# Tabulated band gaps for crystals of space group R-3m that contain oxygen

For 6 crystals of space group R-3m that contain oxygen, the band gaps were computed with Quantum ESPRESSO 7.5 using revPBE. The values are collected in the table below. The crystal structures had been relaxed beforehand with PBEsol. The mean atomic mass is not a calculated result. It follows directly from the chemical formula.

```
crystal	band gap (eV)	mean atomic mass (u)
CaV4O8	0.00	28.6
CaHf4O8	0.00	67.8
NiO	0.83	37.3
MgZnO2	2.78	30.4
Mg3ZnO4	3.49	25.3
MgO	4.27	20.2
```

The 3 crystals that contain magnesium have a mean band gap of 3.51 eV, compared with 0.28 eV for the rest. A larger band gap generally goes along with a lower mean atomic mass in this table. A comparison of NiO with CaV4O8 runs the other way. With 0.83 eV against 0.00 eV, the band gap of NiO is larger, while its mean atomic mass, 37.3 u against 28.6 u, is higher.